Listed here are 9 crystals of space group P2 together with their effective electron mass and band gap, each calculated with mBJ in VASP 6.6.1. Prior to these calculations, all structures had been relaxed using PBEsol.

```
crystal     electron mass (mₑ)  band gap (eV)
ZnCdW2O8                   2.9           3.88
InCuW2O8                   2.6           0.59
LuYTa2O8                   2.4           5.28
LuTa2AlO8                  2.2           5.05
LuScTa2O8                  2.0           5.38
ZrSiGePbO8                 0.5           2.72
HfSiGePbO8                 0.4           2.71
ZrSn3O8                    0.4           4.14
SiSn3O8                    0.3           3.12
```

Of the crystals in the table, LuScTa2O8 has the largest band gap (5.38 eV) and InCuW2O8 the smallest (0.59 eV). For these crystals, knowing the band gap gives little indication of the effective electron mass.